Maximum gap near the Fermi level and maximum atomic spin moment of point defects in crystals that contain selenium

Maximum gap near the Fermi level and maximum atomic spin moment, calculated with r2SCAN in the unnamed plane-wave code, for 14 point defects in crystals that contain selenium. Values are below.

```
crystal	crystal structure	defect	max. gap near the Fermi level (eV)	max. spin moment of an atom (μB)
MgMnCr4Se8	F-43m	Cd-doped, cell of 28 atoms	0.44	4.330
CdSe	wurtzite	Cr-doped, cell of 36 atoms	0.49	3.651
MnGa2Se4	I-4	10% Ge	0.75	4.435
In2Se3	–	P-doped, sheet, cell of 30 atoms	0.78	0.382
Al2CuAsSe2	I-4m2	Sb-doped, cell of 30 atoms	0.79	0.167
PbSe	rock salt	3.7% Hf	0.90	0.000
NaCrSe2	R-3m	I-doped, cell of 28 atoms	0.97	3.156
LaGaSe2O	Pca2_1	Ge-doped, cell of 40 atoms	0.98	0.175
MgSe	wurtzite	Ge-doped, cell of 48 atoms	1.08	0.708
Li2In2SeS3	C2	8.33% P	1.15	0.444
Cd4SeS3	Pmm2	Mn-doped, cell of 32 atoms	1.25	4.244
Sr5TeSe4	I4/m	Sb-doped, cell of 40 atoms	1.41	0.521
Ga2TeSe2	I4_1md	As-doped, cell of 30 atoms	1.67	0.450
BaSc2Se4O12	P-1	Fe-doped, cell of 38 atoms	1.69	2.888
```

Checked maximum gap near the Fermi level against maximum atomic spin moment. No clear relation in this set.